Results for crystals of four elements: Young's modulus and longitudinal speed of sound

For 14 crystals of four elements, I calculated the Young's modulus and longitudinal speed of sound with PBEsol as implemented in VASP. The results are collected in the following table.

| crystal | Young's modulus (GPa) | longitudinal speed of sound (km/s) |
|---|---|---|
| BeFeCoSi (F-43m) | 377.99 | 8.2 |
| NbVCN (P-6m2) | 271.81 | 8.0 |
| Al2GaSbP2 (I-4m2) | 99.70 | 5.8 |
| LuInCuAu (F-43m) | 83.74 | 3.5 |
| Pb4TeSe2S (Pmmm) | 73.16 | 3.3 |
| Ba2SeSO6 (Pm) | 70.18 | 4.3 |
| AlCdSbSe (R3m) | 58.00 | 4.1 |
| MgZnCd2S4 (Pm) | 53.86 | 4.7 |
| ZnCdSn2Sb4 (I-4) | 53.36 | 3.6 |
| Zn2Cd3Hg3Se8 (Cmm2) | 46.31 | 3.5 |
| AlCd2AgTe4 (I-42m) | 41.96 | 3.4 |
| Cd2HgTe2Se (I-4m2) | 38.86 | 3.1 |
| CdHg2Te2Se (P3m1) | 37.38 | 2.9 |
| K3NaSe2O6 (P-3) | 36.50 | 3.9 |

Looking at the Young's moduli and longitudinal speeds of sound together, a higher Young's modulus is mostly accompanied by a higher longitudinal speed of sound. For Pb4TeSe2S and K3NaSe2O6, the trend is reversed: Pb4TeSe2S has the higher Young's modulus of the two (73.16 GPa and 36.50 GPa), but the longitudinal speed of sound of Pb4TeSe2S (3.3 km/s) is lower than that of K3NaSe2O6 (3.9 km/s). In this set, the longitudinal speed of sound is highest for BeFeCoSi and lowest for CdHg2Te2Se.